Calculations with PET-OMAD-S in UPET 0.3.1 supplied the shear modulus, bulk modulus and density for the 18 crystals that contain carbon listed here.

| crystal | structure | shear modulus (GPa) | bulk modulus (GPa) | density (g/cm³) |
|---|---|---|---|---|
| Be2C | antifluorite | 216 | 194.62 | 2.5 |
| Ca4CCl4 | I4/mmm | 28 | 50.63 | 2.8 |
| Nb2Si4Ge3C3 | P3m1 | 38 | 114.03 | 4.7 |
| CsKPtC2 | P2/m | 16 | 39.33 | 5.0 |
| Ge5C3 | P-43m | 87 | 132.23 | 5.8 |
| VC | rock salt | 177 | 283.56 | 6.0 |
| HfSi2C3 | Cmc2_1 | 89 | 192.39 | 6.4 |
| NbV5C3 | P31m | 86 | 210.85 | 6.4 |
| NbVC2 | Fd-3m | 156 | 284.66 | 7.0 |
| Ta3SiC4 | P-43m | 70 | 219.70 | 9.9 |
| TaVCN | P31m | 181 | 291.02 | 10.9 |
| Ta3NbCN3 | Cm | 52 | 244.25 | 10.9 |
| HfTaAlC | P-3m1 | 102 | 153.28 | 10.9 |
| Ta2Nb3WC6 | C2/m | 134 | 295.00 | 11.4 |
| HfMoC | P3m1 | 77 | 204.07 | 11.5 |
| ZrTa4C5 | R-3m | 162 | 287.56 | 12.9 |
| HfTaC2 | P-6m2 | 156 | 264.36 | 13.8 |
| Hf3W3C2N4 | P321 | 185 | 288.95 | 14.8 |

A higher bulk modulus usually goes along with a higher density, although the pattern is not strict. The tendency does not hold everywhere. For VC, the bulk modulus is 283.56 GPa, above the 153.28 GPa of HfTaAlC, but the density of VC, 6.0 g/cm³, is lower than that of HfTaAlC, 10.9 g/cm³. Although their bulk moduli are almost equal (284.66 GPa for NbVC2, 287.56 GPa for ZrTa4C5), the two differ markedly in density, at 7.0 g/cm³ and 12.9 g/cm³. For the 7 members of the table that contain tantalum, the mean density comes to 11.5 g/cm³. The other crystals reach a mean of 6.6 g/cm³. The spread in density is bounded by Be2C, at 2.5 g/cm³, and Hf3W3C2N4, at 14.8 g/cm³.